The table lists the bulk modulus and cohesive energy of 12 crystals of three elements, calculated with PBEsol in the unnamed plane-wave code.

| crystal | bulk modulus (GPa) | cohesive energy (eV/atom) |
|---|---|---|
| CsHgBr3 (cubic perovskite) | 29 | 2.25 |
| GeSb2Te4 (R-3m) | 55 | 3.10 |
| CdSiAs2 (I-42d) | 67 | 3.34 |
| ZnSnP2 (I-42d) | 73 | 3.42 |
| CsCdF3 (cubic perovskite) | 62 | 3.66 |
| LiGeN (P6_3mc) | 72 | 4.14 |
| TiOF2 (P4_2/mmc) | 143 | 6.18 |
| ZrSiS (P4/nmm) | 141 | 6.38 |
| ScOF (P4/nmm) | 159 | 6.84 |
| ZrSiO (P4/nmm) | 186 | 6.93 |
| BaTaO3 (Pm-3m) | 196 | 7.24 |
| HfSiO4 (I4_1/amd) | 227 | 7.51 |

Crystals with a higher bulk modulus tend to have a higher cohesive energy, although not without exception. One deviation concerns CdSiAs2 and CsCdF3: with 67 GPa against 62 GPa, CdSiAs2 has the higher bulk modulus, yet its cohesive energy, 3.34 eV/atom, is lower than the 3.66 eV/atom of CsCdF3. Of the crystals in the table, HfSiO4 has the highest bulk modulus (227 GPa) and CsHgBr3 the lowest bulk modulus (29 GPa). The mean bulk modulus is 182 GPa over the 5 entries that contain oxygen and 71 GPa over all other entries.